## Maximum gap near the Fermi level and maximum atomic spin moment in a set of point defects in crystals that contain oxygen

The following table gives calculated values for the maximum gap near the Fermi level and maximum atomic spin moment of 7 point defects in crystals that contain oxygen. All values come from PW91 calculations performed in SIESTA 5.4.2. Before the calculations, the structures were relaxed with LDA.

```
crystal     crystal structure                                      defect  max. gap near the Fermi level (eV)  max. spin moment of an atom (μB)
HfTiO4                P-42_1m                  Nb-doped, cell of 24 atoms                                 2.5                              0.25
Mg2AlGa3O8               Imm2  Ga vacancy (4-fold site), cell of 27 atoms                                 2.8                              0.61
SiO2                 P4_12_12                Si vacancy, cell of 23 atoms                                 3.9                              0.86
Mg4CdCuO6                P2/m                                     4.17% N                                 1.6                              0.65
Ta2O5                    Cmmm                                      25% Zr                                 2.1                              0.20
Ba2CaMoO6                I4/m                                     16.7% F                                 2.2                              0.70
MgZn2O3                  P3m1                                    12.5% Ni                                 0.7                              1.55
```

In these data the maximum atomic spin moment shows no consistent dependence on the maximum gap near the Fermi level. At the upper end of the range of maximum gaps near the Fermi level stands the Si vacancy in SiO2 with 3.9 eV, and at the lower end MgZn2O3 with 12.5% Ni with 0.7 eV.